**Crystals that contain tellurium compared by volume per atom and Young's modulus**

The table lists the volume per atom and Young's modulus of 13 crystals that contain tellurium, calculated with PBEsol in VASP 6.6.1.

```
crystal             volume per atom (Å³)  Young's modulus (GPa)
Li2GaInTe4 (I-4)                  30.884                     30
Mg3Te2Se (Immm)                   23.900                     88
LiBiTe2 (R-3m)                    28.492                     51
K2LaLuTe4 (C2/m)                  35.417                     43
ScAgTeS (Pmm2)                    22.203                     78
Ca4TeS3 (Pm-3m)                   24.833                     87
Cd5TeSe4 (I-4m2)                  29.378                     41
Mg3PtTe2Se2 (Pmmm)                22.340                     82
KLiTe (P6_3/mmc)                  30.254                     34
Cd4TeS3 (Cm)                      26.959                     43
ZnTeO4 (P2/c)                     11.222                    161
CaAgTeF (P4/nmm)                  20.083                     69
LiAlTe2 (I-42d)                   29.537                     32
```

Of all entries, K2LaLuTe4 reaches the largest volume per atom (35.417 Å³), while ZnTeO4 stays at the smallest (11.222 Å³). Crystals with a higher Young's modulus mostly have a smaller volume per atom. Compare Mg3Te2Se with CaAgTeF: Mg3Te2Se has the higher Young's modulus (88 GPa versus 69 GPa) but the larger volume per atom (23.900 Å³ versus 20.083 Å³). We split the table: the 4 crystals that contain lithium average 29.792 Å³ in volume per atom, the others 24.037 Å³.